Table of mean nearest-neighbour distance and band gap for crystals of space group P-42_1m

We ran r2SCAN calculations in GPAW for 11 crystals of space group P-42_1m. The table shows the resulting mean nearest-neighbour distance and band gap. The column for mean atomic mass comes from the formula alone.

| crystal | mean atomic mass (u) | mean nearest-neighbour distance (Å) | band gap (eV) |
|---|---|---|---|
| SiGeO4 | 27 | 1.793 | 3.9 |
| Sr2MgSi2O7 | 31 | 1.811 | 5.3 |
| Na2SrSiS4 | 36 | 2.393 | 3.4 |
| Sr2CdSi2O7 | 38 | 1.827 | 4.0 |
| HfSiO4 | 45 | 1.836 | 3.7 |
| NaGe5 | 64 | 2.542 | 0.0 |
| BaSe3 | 94 | 2.631 | 1.3 |
| AlAgTe2 | 98 | 2.779 | 0.0 |
| GaAgTe2 | 108 | 2.803 | 0.0 |
| YAgTe2 | 113 | 2.928 | 1.1 |
| AgInTe2 | 119 | 2.878 | 0.0 |

A larger mean nearest-neighbour distance mostly goes with a higher mean atomic mass here. Compare Na2SrSiS4 (mean nearest-neighbour distance 2.393 Å, mean atomic mass 36 u) with Sr2CdSi2O7 (mean nearest-neighbour distance 1.827 Å, mean atomic mass 38 u). Here the crystal with the larger mean nearest-neighbour distance has the lower mean atomic mass. YAgTe2 has the largest mean nearest-neighbour distance here (2.928 Å). SiGeO4 has the smallest (1.793 Å).